Electron affinity, band gap, mean nearest-neighbour distance and ionisation energy across films that contain sulfur

This table holds calculated values of electron affinity, band gap, mean nearest-neighbour distance and ionisation energy for 18 films that contain sulfur. The calculations used r2SCAN and were run in VASP 6.6.1.

```
crystal            crystal structure    film  electron affinity (eV)  band gap (eV)  mean nearest-neighbour distance (Å)  ionisation energy (eV)
Zn2BeSeS2(11-20)                P3m1   3.7 Å                   2.751           3.76                                2.157                    6.52
HfSnS4(110)                     Imma  10.3 Å                   5.026           1.43                                2.447                    6.46
ZrSnS4(110)                     Imma  10.3 Å                   5.050           1.39                                2.454                    6.44
PbSO3(010)                    P2_1/m  10.6 Å                   2.843           3.53                                1.717                    6.37
Mg3HgSe2S2(11-20)               P3m1  10.4 Å                   3.948           2.15                                2.467                    6.09
BaZrS3(100)                     Pnma  10.6 Å                   4.718           1.28                                2.605                    6.00
Zn2CdSeS2(100)                 I-4m2   5.9 Å                   3.673           2.26                                2.358                    5.94
Cd2TeS(11-20)                    R3m   8.7 Å                   3.984           1.82                                2.576                    5.80
MnZnS2(11-20)                   P3m1   3.8 Å                   3.757           1.91                                2.278                    5.67
BaAg2SnS4(010)                  I222  10.7 Å                   3.994           1.61                                2.516                    5.60
MgHg2Te2S(11-20)                P3m1   6.7 Å                   4.190           1.37                                2.603                    5.56
KInS2(11-20)                    R-3m   7.8 Å                   2.497           2.96                                2.679                    5.46
TlS(101)                      I4/mcm   5.1 Å                   3.441           1.69                                2.692                    5.13
Cu2SnS3(010)                      Cc   5.8 Å                   4.864           0.19                                2.283                    5.05
RhSbS(001)                     P2_13   9.0 Å                   4.727           0.28                                2.402                    5.00
Pb2SeS(100)                   P4/nmm   8.5 Å                   3.265           1.43                                2.796                    4.69
BaNa2S2(11-20)                 P-3m1  11.4 Å                   1.631           2.88                                2.827                    4.51
SnPb4S5(010)                    Immm   8.7 Å                   3.360           1.01                                2.864                    4.37
```

The band gap spans from 0.19 eV for Cu2SnS3(010) to 3.76 eV for Zn2BeSeS2(11-20). The electron affinity and the band gap tend to move in opposite directions. Where the electron affinity is larger, the band gap is mostly smaller. BaAg2SnS4(010) and SnPb4S5(010) go against this tendency. BaAg2SnS4(010) has the larger electron affinity (3.994 eV against 3.360 eV), yet its band gap, 1.61 eV, is larger than that of SnPb4S5(010), 1.01 eV. Among the 5 crystals that contain tin, the band gap averages 1.13 eV. Outside this group the average is 2.10 eV.